Calculations with MACE-MPA-0 in MACE give the density and volume per atom of the 15 crystals with the half-Heusler structure listed below. Mean atomic masses are given by the formula of each crystal and are not results of the calculations.

| crystal | mean atomic mass (u) | density (g/cm³) | volume per atom (Å³) |
|---|---|---|---|
| ZnAlC | 34.8 | 4.742 | 12.184 |
| LiAlSi | 20.7 | 1.993 | 17.221 |
| TiNiSb | 76.1 | 7.327 | 17.250 |
| TiNiSn | 75.1 | 7.107 | 17.544 |
| AlGaPt | 97.3 | 9.137 | 17.676 |
| TiPtGe | 105.2 | 9.726 | 17.960 |
| MnPtAs | 108.3 | 9.932 | 18.109 |
| MgNiSb | 68.3 | 5.976 | 18.967 |
| HfWSi | 130.1 | 11.104 | 19.462 |
| ZrPtGe | 119.6 | 10.026 | 19.816 |
| LiMgAs | 35.4 | 2.929 | 20.062 |
| MnPdSb | 94.4 | 7.784 | 20.133 |
| YPtGe | 118.9 | 8.899 | 22.181 |
| ErPtBi | 190.4 | 12.715 | 24.870 |
| YPtSn | 134.2 | 8.872 | 25.124 |

The largest volume per atom belongs to YPtSn (25.124 Å³), the smallest volume per atom to ZnAlC (12.184 Å³). There is a tendency for the volume per atom to be larger in crystals whose mean atomic mass is higher. The tendency does not hold for AlGaPt and LiMgAs. The mean atomic mass of AlGaPt is higher (97.3 u against 35.4 u), but its volume per atom is smaller (17.676 Å³ against 20.062 Å³).